We calculated the minimum optical phonon frequency, shear modulus, Poisson's ratio and transverse speed of sound of 14 crystals of space group P31m with MACE-MPA-0, using MACE 0.3.16, and collect the values below.

```
crystal       min. optical phonon at Γ (cm⁻¹)  shear modulus (GPa)  Poisson's ratio  transverse speed of sound (km/s)
HfV2Si3C6                                 100                 79.9            0.315                             3.915
TiOsSb                                     67                 37.8            0.378                             1.861
Al2Ga3InP3N3                               91                 45.7            0.278                             3.209
Zn6Te5Se                                   44                 21.4            0.304                             2.001
Na6Te5O                                    38                  5.6            0.370                             1.271
Zn6Te5S                                    45                 21.4            0.304                             2.020
Li4CS6O                                    77                 21.1            0.276                             3.210
In6P5N                                     59                 27.9            0.327                             2.389
Ta5SiC6                                    74                 63.1            0.365                             2.390
Mg3Si2GeN6                                154                 44.9            0.343                             3.618
ScGa3In2N6                                100                 54.0            0.293                             3.053
Ti5SiC6                                   175                 82.8            0.295                             4.560
Zn6Te5O                                    49                 21.1            0.316                             1.933
NiBi2                                      41                 13.9            0.356                             1.145
```

The transverse speed of sound and the minimum optical phonon frequency tend to move together. Where the transverse speed of sound is higher, the minimum optical phonon frequency is mostly higher too. Zn6Te5S and TiOsSb go against this tendency. Zn6Te5S has the higher transverse speed of sound (2.020 km/s against 1.861 km/s), yet its minimum optical phonon frequency, 45 cm⁻¹, is lower than that of TiOsSb, 67 cm⁻¹. Ti5SiC6 reaches the highest minimum optical phonon frequency in the table (175 cm⁻¹), while Na6Te5O has the lowest (38 cm⁻¹).